The table below lists the density of states near the Fermi level, density, mean nearest-neighbour distance and Fermi velocity of 14 crystals that contain copper, all calculated with PW91 in VASP.

| crystal | DOS within 0.2 eV of the Fermi level (states/eV per atom) | density (g/cm³) | mean nearest-neighbour distance (Å) | mean Fermi velocity (×10⁵ m/s) |
|---|---|---|---|---|
| Ti2CuRu (P4/mmm) | 0.99 | 7.402 | 2.664 | 2.6 |
| Nb2CuRu (P4/mmm) | 0.84 | 9.180 | 2.748 | 3.2 |
| Cu2IN (C2) | 0.73 | 5.467 | 2.064 | 3.2 |
| AlCu2Ru (Heusler) | 0.63 | 8.099 | 2.571 | 3.8 |
| LaCu2Si (R-3m) | 0.59 | 6.485 | 2.596 | 4.6 |
| CuW (P4/mmm) | 0.77 | 14.583 | 2.632 | 5.1 |
| NiCu2Hg (P4/mmm) | 0.33 | 11.459 | 2.684 | 5.1 |
| CuMo (R-3m) | 0.75 | 9.294 | 2.676 | 5.7 |
| ZnNiCu2 (P4/mmm) | 0.29 | 8.633 | 2.552 | 6.2 |
| Al2CuRu (P4/mmm) | 0.31 | 6.714 | 2.589 | 6.5 |
| BeNiCu2 (P4/mmm) | 0.28 | 7.566 | 2.434 | 6.5 |
| NiCuAgSn (F-43m) | 0.41 | 9.353 | 2.719 | 8.1 |
| AlCu2Pt (Heusler) | 0.33 | 10.693 | 2.602 | 10.1 |
| AlCu3 (Fm-3m) | 0.27 | 7.177 | 2.538 | 11.7 |

A higher Fermi velocity mostly goes together with a lower density of states near the Fermi level in this table, although some crystals depart from this. Exceptions exist, and CuMo and LaCu2Si provide one. Although CuMo has the higher Fermi velocity of the two, 5.7 ×10⁵ m/s against 4.6 ×10⁵ m/s, its density of states near the Fermi level of 0.75 states/eV per atom is higher than that of LaCu2Si, 0.59 states/eV per atom. Averaged over the 4 crystals that contain aluminium, the Fermi velocity comes to 8.0 ×10⁵ m/s, compared with 5.0 ×10⁵ m/s for the rest.